**Mean nearest-neighbour distance and electron affinity of sheets that contain selenium**

Table 1 gives calculated values of mean nearest-neighbour distance and electron affinity for 9 sheets that contain selenium. The calculations used PBEsol and were run in VASP 6.6.1.

| crystal | mean nearest-neighbour distance (Å) | electron affinity (eV) |
|---|---|---|
| Zr4Se7S | 2.6155 | 5.587 |
| Hf3Se5S | 2.5946 | 5.052 |
| Nb2WSe6 | 2.5569 | 5.335 |
| ZrHf2SeS5 | 2.5387 | 5.210 |
| Hf4SeS7 | 2.5332 | 5.216 |
| NbBiSe2S2 | 2.5163 | 5.266 |
| Pt4SnSe10 | 2.5106 | 4.435 |
| HfPtSe2S2 | 2.4735 | 4.994 |
| ZrPtSe2S2 | 2.4541 | 5.002 |

Zr4Se7S shows the largest mean nearest-neighbour distance in the table, with 2.6155 Å. ZrPtSe2S2 lies at the other end, with 2.4541 Å. In most cases, a larger mean nearest-neighbour distance goes with a larger electron affinity. One exception concerns Hf3Se5S and NbBiSe2S2. Of the two, Hf3Se5S has the larger mean nearest-neighbour distance, at 2.5946 Å compared with 2.5163 Å. Its electron affinity of 5.052 eV is nevertheless smaller than the 5.266 eV found for NbBiSe2S2.